Calculations with PET-MAD-S 1.6+D3(BJ), carried out in UPET, provide the distance to the site's neighbours and change in volume per atom of the 12 point defects in crystals that contain selenium listed below.

```
crystal     crystal structure                                                             defect  mean distance to neighbours (Å)  change in volume (%)
ZrSe3                  P2_1/m                                                           16.7% Bi                           3.1660                   4.7
ZnSe                    I-4m2  Bi-doped, −1% biaxial strain in the (001) plane, cell of 32 atoms                           2.5853                   1.6
Sb2Te2Se                  P-1                                         Cl-doped, cell of 30 atoms                           3.1348                   1.0
Mg3Zn3SeS5               P3m1                                         Au-doped, cell of 36 atoms                           2.5240                   0.7
Sn3SeS5                    Cm                                                           6.67% As                           2.6657                   0.6
Zn2SeS                    R3m                                         As-doped, cell of 28 atoms                           2.3522                   0.1
ZrHfSeS3                 P3m1                                         As-doped, cell of 24 atoms                           2.6592                  -0.9
WMoSe2S2                   Pm                                                           12.5% Cl                           2.4809                  -0.9
GaIn7Se8                   Pm                                                            12.5% P                           2.5101                  -1.2
Zr2TiSe4S2               P3m1                                         Ta-doped, cell of 36 atoms                           2.5927                  -1.4
AlAsSe2S2                 P-4                                         Si-doped, cell of 24 atoms                           2.2071                  -1.7
GeSeS                    P3m1                                          N-doped, cell of 27 atoms                           1.9469                  -2.2
```

As a rule, though not without exceptions, the crystals with the larger change in volume per atom are also those with the larger distance to the site's neighbours. One exception is As-doped Zn2SeS, compared with Ta-doped Zr2TiSe4S2. Although the change in volume per atom of As-doped Zn2SeS is larger (0.1 % against -1.4 %), its distance to the site's neighbours (2.3522 Å) is smaller than that of Ta-doped Zr2TiSe4S2 (2.5927 Å). Separating the 8 crystals that contain sulfur from the rest gives mean changes in volume per atom of -0.7 % and 1.5 %, respectively.